Below are the band gaps of 9 crystals that contain caesium. They were calculated with the unnamed code, using HSE06. The crystal structures had been relaxed with r2SCAN before these calculations. The mean atomic mass followed from the formula and was not part of the calculated results.

```json
[
  {"crystal": "CsLiCoF4", "structure": "P4/mmm", "band gap (eV)": 0.000, "mean atomic mass (u)": 39.25},
  {"crystal": "CsCd4P3", "structure": "R-3m", "band gap (eV)": 0.640, "mean atomic mass (u)": 84.43},
  {"crystal": "CsKNa2Se2", "structure": "P-4m2", "band gap (eV)": 2.399, "mean atomic mass (u)": 62.66},
  {"crystal": "CsK3Na4Se4", "structure": "P-43m", "band gap (eV)": 2.662, "mean atomic mass (u)": 54.84},
  {"crystal": "CsNbO3", "structure": "P4mm", "band gap (eV)": 3.027, "mean atomic mass (u)": 54.76},
  {"crystal": "CsPbBr3", "structure": "Pnma", "band gap (eV)": 3.719, "mean atomic mass (u)": 115.96},
  {"crystal": "CsSn2Cl5", "structure": "I4/mcm", "band gap (eV)": 3.875, "mean atomic mass (u)": 68.45},
  {"crystal": "CsLiZnF4", "structure": "P4/mmm", "band gap (eV)": 6.214, "mean atomic mass (u)": 40.17},
  {"crystal": "CsPH2O4", "structure": "P2_1/m", "band gap (eV)": 7.084, "mean atomic mass (u)": 28.74}
]
```

No clear relation between mean atomic mass and band gap was seen in this table. Of all entries, the band gap of CsPH2O4 was largest (7.084 eV), and that of CsLiCoF4 was smallest (0.000 eV).